### Crystals that contain indium: formation energy and minimum optical phonon frequency

Here you will find calculated values of the formation energy and minimum optical phonon frequency for 6 crystals that contain indium. The calculations were done with r2SCAN in GPAW.

| crystal | structure | formation energy (eV/atom) | min. optical phonon at Γ (cm⁻¹) |
|---|---|---|---|
| GaInAs2 | P3m1 | −0.3873 | 49.58 |
| GaIn2As3 | Imm2 | −0.4096 | 55.42 |
| InCuSe2 | P-4m2 | −0.5596 | 52.14 |
| In2Pb | antifluorite | 0.0813 | 79.18 |
| In3Sb2As | I-4m2 | −0.2799 | 40.76 |
| AlGaIn2Sb4 | Amm2 | −0.2371 | 35.28 |

In2Pb has the highest formation energy in this set, 0.0813 eV/atom, while InCuSe2 has the lowest, −0.5596 eV/atom. In this table, the minimum optical phonon frequency and the formation energy show no clear relation to each other.